Results for films with (100) faces: net spin moment per atom, surface energy and density of states near the Fermi level

The following 11 films with (100) faces are shown with net spin moment per atom, surface energy and density of states near the Fermi level. The calculations used PBEsol and were run in VASP.

```
crystal       crystal structure    film  net moment per atom (μB)  surface energy (J/m²)  DOS within 0.2 eV of the Fermi level (states/eV per atom)
FeCo8(100)               I4/mmm   7.4 Å                       1.8                    2.9                                                       1.16
CoCu2(100)               I4/mmm   3.7 Å                       0.6                    2.1                                                       0.65
NbVO4(100)                 Imm2   7.9 Å                       0.3                    0.6                                                       0.28
CaFe2P2(100)             I4/mmm   3.8 Å                       0.7                    2.0                                                       0.90
FeCo2Ni(100)              I-4m2   5.2 Å                       1.7                    2.9                                                       1.12
GdAl3Cu(100)               I4mm   8.3 Å                       1.4                    1.5                                                       0.64
Mn2Fe3(100)                C2/m  17.2 Å                       1.8                    3.3                                                       1.22
CoRh(100)                  C2/m  12.5 Å                       1.1                    2.4                                                       1.41
Mn2SiGe(100)               P2_1   9.1 Å                       0.8                    1.9                                                       0.63
VAl3(100)                I4/mmm   5.6 Å                       0.1                    2.1                                                       0.69
TiCrO4(100)                Cmmm   9.6 Å                       0.3                    0.9                                                       0.38
```

Mn2Fe3(100) has the highest surface energy in the table, 3.3 J/m². NbVO4(100) has the lowest surface energy, 0.6 J/m². The surface energy and the density of states near the Fermi level tend to go together. A higher surface energy usually comes with a higher density of states near the Fermi level. FeCo8(100) and CoRh(100) go against this. The surface energy of FeCo8(100) is higher, 2.9 J/m² against 2.4 J/m². Yet its density of states near the Fermi level is lower, 1.16 states/eV per atom against 1.41 states/eV per atom. Averaged over the 4 crystals that contain iron, the surface energy is 2.8 J/m². For the others it is 1.6 J/m².